Calculated density of states near the Fermi level and work function of films with (010) faces

The table below lists the density of states near the Fermi level and work function of 12 films with (010) faces, all calculated with PBE in CP2K. The structures entering these calculations come from an earlier relaxation with PBEsol.

| crystal | crystal structure | film | DOS within 0.2 eV of the Fermi level (states/eV per atom) | work function (eV) |
|---|---|---|---|---|
| ZrRuSi2(010) | Pmc2_1 | 7.1 Å | 0.803 | 2.9 |
| ScVB2(010) | P2_1/m | 7.6 Å | 0.727 | 3.6 |
| Ta4VC5(010) | Immm | 8.8 Å | 0.378 | 3.8 |
| Zr2GaBi(010) | Amm2 | 3.9 Å | 1.270 | 4.0 |
| CaZrCo4Si4(010) | C2/m | 3.8 Å | 1.098 | 4.2 |
| NiPtSiGe(010) | P2_1/m | 5.3 Å | 0.512 | 4.5 |
| Co2AsP(010) | Pmn2_1 | 15.6 Å | 0.640 | 4.6 |
| WMo(010) | Imma | 4.4 Å | 1.047 | 4.6 |
| NbWMo2(010) | Cmmm | 9.0 Å | 0.756 | 4.7 |
| NbMo5(010) | Cmmm | 6.7 Å | 0.961 | 4.8 |
| RhWS2O2(010) | Cmmm | 12.0 Å | 0.649 | 5.5 |
| TiIrO4(010) | Cmmm | 12.9 Å | 0.475 | 5.9 |

As for the work function, the two ends of the range are marked by TiIrO4(010) with 5.9 eV and by ZrRuSi2(010) with 2.9 eV. The density of states near the Fermi level and the work function do not appear to be related in any clear way for these crystals.